### Computed maximum zone-centre phonon frequency without LO shift, minimum optical phonon frequency, mean nearest-neighbour distance and band gap for crystals of three elements

For 14 crystals of three elements, we calculated the maximum zone-centre phonon frequency without LO shift, minimum optical phonon frequency, mean nearest-neighbour distance and band gap with r2SCAN, using the unnamed plane-wave code, and the results are collected in the table below.

```json
[
  {"crystal": "GaHO2", "structure": "Pmn2_1", "max. phonon at Γ, no LO shift (cm⁻¹)": 2807.19, "min. optical phonon at Γ (cm⁻¹)": 158.02, "mean nearest-neighbour distance (Å)": 1.38, "band gap (eV)": 4.09},
  {"crystal": "Li2CrO4", "structure": "Cmcm", "max. phonon at Γ, no LO shift (cm⁻¹)": 971.35, "min. optical phonon at Γ (cm⁻¹)": 97.55, "mean nearest-neighbour distance (Å)": 1.74, "band gap (eV)": 2.78},
  {"crystal": "HfSiC2", "structure": "P6_3mc", "max. phonon at Γ, no LO shift (cm⁻¹)": 856.83, "min. optical phonon at Γ (cm⁻¹)": 51.12, "mean nearest-neighbour distance (Å)": 1.95, "band gap (eV)": 1.36},
  {"crystal": "HfZnN2", "structure": "P3m1", "max. phonon at Γ, no LO shift (cm⁻¹)": 708.05, "min. optical phonon at Γ (cm⁻¹)": 89.25, "mean nearest-neighbour distance (Å)": 2.03, "band gap (eV)": 2.64},
  {"crystal": "Ga2PN", "structure": "Pmn2_1", "max. phonon at Γ, no LO shift (cm⁻¹)": 580.15, "min. optical phonon at Γ (cm⁻¹)": 77.73, "mean nearest-neighbour distance (Å)": 2.06, "band gap (eV)": 0.00},
  {"crystal": "GaB2As3", "structure": "P3m1", "max. phonon at Γ, no LO shift (cm⁻¹)": 668.06, "min. optical phonon at Γ (cm⁻¹)": 78.61, "mean nearest-neighbour distance (Å)": 2.13, "band gap (eV)": 0.43},
  {"crystal": "TaMoN", "structure": "R3m", "max. phonon at Γ, no LO shift (cm⁻¹)": 622.19, "min. optical phonon at Γ (cm⁻¹)": 92.59, "mean nearest-neighbour distance (Å)": 2.15, "band gap (eV)": 0.00},
  {"crystal": "YInN2", "structure": "P4/nmm", "max. phonon at Γ, no LO shift (cm⁻¹)": 618.11, "min. optical phonon at Γ (cm⁻¹)": 95.98, "mean nearest-neighbour distance (Å)": 2.29, "band gap (eV)": 1.09},
  {"crystal": "ZrIrP2", "structure": "P4/nmm", "max. phonon at Γ, no LO shift (cm⁻¹)": 376.60, "min. optical phonon at Γ (cm⁻¹)": 62.92, "mean nearest-neighbour distance (Å)": 2.56, "band gap (eV)": 0.00},
  {"crystal": "Mn2AlCo", "structure": "F-43m", "max. phonon at Γ, no LO shift (cm⁻¹)": 337.53, "min. optical phonon at Γ (cm⁻¹)": 169.79, "mean nearest-neighbour distance (Å)": 2.56, "band gap (eV)": 0.00},
  {"crystal": "Pt2RhIr", "structure": "P3m1", "max. phonon at Γ, no LO shift (cm⁻¹)": 221.79, "min. optical phonon at Γ (cm⁻¹)": 51.23, "mean nearest-neighbour distance (Å)": 2.69, "band gap (eV)": 0.00},
  {"crystal": "Cd2TeSe", "structure": "I-42d", "max. phonon at Γ, no LO shift (cm⁻¹)": 178.22, "min. optical phonon at Γ (cm⁻¹)": 38.51, "mean nearest-neighbour distance (Å)": 2.71, "band gap (eV)": 1.03},
  {"crystal": "Mg2AgPd", "structure": "P4/mmm", "max. phonon at Γ, no LO shift (cm⁻¹)": 283.54, "min. optical phonon at Γ (cm⁻¹)": 99.11, "mean nearest-neighbour distance (Å)": 2.77, "band gap (eV)": 0.00},
  {"crystal": "ZnCd2Ag", "structure": "Heusler", "max. phonon at Γ, no LO shift (cm⁻¹)": 128.49, "min. optical phonon at Γ (cm⁻¹)": 93.31, "mean nearest-neighbour distance (Å)": 2.87, "band gap (eV)": 0.00}
]
```

The highest minimum optical phonon frequency in the table belongs to Mn2AlCo (169.79 cm⁻¹), and the lowest belongs to Cd2TeSe (38.51 cm⁻¹). The data give no clear sign that the minimum optical phonon frequency depends on the maximum zone-centre phonon frequency without LO shift in this set.